### Substitution energy and distance to the site's neighbours of bromine-doped crystals

For 10 bromine-doped crystals we have calculated the substitution energy and distance to the site's neighbours with PET-OMat-S, using UPET, and the results are collected in the following table.

```
crystal   crystal structure                             defect  substitution energy (eV)  mean distance to neighbours (Å)
Mn2SeS                 R-3m         Br-doped, cell of 28 atoms                     0.181                             2.83
CdCl2                     –  Br-doped, sheet, cell of 36 atoms                     0.386                             2.80
GaTe                      –  Br-doped, sheet, cell of 36 atoms                    -0.165                             2.76
NaCrS2                 R-3m         Br-doped, cell of 28 atoms                     0.321                             2.70
ZnS                  P6_3mc         Br-doped, cell of 48 atoms                     0.905                             2.70
NaPt2Se3             P6_3mc         Br-doped, cell of 24 atoms                     0.562                             2.67
Cu2AgPS4             Pmn2_1         Br-doped, cell of 32 atoms                     0.568                             2.66
W3Se5S                    –  Br-doped, sheet, cell of 36 atoms                     0.934                             2.63
MoP2                 Cmc2_1         Br-doped, cell of 36 atoms                     2.239                             2.47
Ag3SeNO3                R3c         Br-doped, cell of 32 atoms                     4.114                             1.91
```

On the whole, crystals with a larger distance to the site's neighbours tend to have a lower substitution energy, although the trend is not without exceptions. Br-doped ZnS is one case that doesn't fit. Its distance to the site's neighbours of 2.70 Å is larger than the 2.67 Å of Br-doped NaPt2Se3. Its substitution energy of 0.905 eV is higher than the 0.562 eV of Br-doped NaPt2Se3. Here the defects are neutral, and any atoms added or removed are exchanged with the pure elements when computing their energies.